Calculated substitution energy and distance to the site's neighbours are given below for 13 zinc-doped crystals that contain antimony. All values were obtained with PBE using VASP.

| crystal | crystal structure | defect | substitution energy (eV) | mean distance to neighbours (Å) |
|---|---|---|---|---|
| AlIn3BiSb3 | R3m | Zn-doped, cell of 32 atoms | 0.3 | 2.726 |
| GaInSb2 | P-4m2 | Zn-doped, cell of 32 atoms | 0.3 | 2.684 |
| GaSb | zinc blende | Zn-doped, cell of 32 atoms | 0.3 | 2.648 |
| AlGaBiSb | P3m1 | Zn-doped, +0.75% biaxial strain in the (0001) plane, cell of 36 atoms | 0.3 | 2.713 |
| In6SbP5 | Pm | Zn-doped, cell of 24 atoms | 0.3 | 2.442 |
| AlGaInSb3 | P3m1 | Zn-doped, +1% biaxial strain in the (0001) plane, cell of 24 atoms | 0.3 | 2.681 |
| GaIn2Sb2As | P3m1 | Zn-doped, cell of 24 atoms | 0.3 | 2.592 |
| AlGa4InSb6 | P3m1 | Zn-doped, cell of 36 atoms | 0.4 | 2.673 |
| AlIn5Sb6 | Cm | Zn-doped, cell of 24 atoms | 0.4 | 2.689 |
| AlIn2Sb2As | Imm2 | Zn-doped, −4.5% biaxial strain in the (001) plane, cell of 30 atoms | 0.4 | 2.578 |
| AlGa2Sb3 | P3m1 | Zn-doped, cell of 24 atoms | 0.4 | 2.651 |
| GaAlSb2 | R3m | Zn-doped, cell of 28 atoms | 0.5 | 2.659 |
| Zr10Al3Sb3 | P-62m | Zn-doped, cell of 32 atoms | 0.6 | 3.040 |

Within this set, the distance to the site's neighbours and the substitution energy vary largely independently of each other. A similar distance to the site's neighbours does not guarantee a similar substitution energy: Zn-doped GaSb and Zn-doped GaAlSb2 have a distance to the site's neighbours of 2.648 Å and 2.659 Å, but a substitution energy of 0.3 eV and 0.5 eV.

The defects are neutral, and their energies are for atoms exchanged with the pure elements.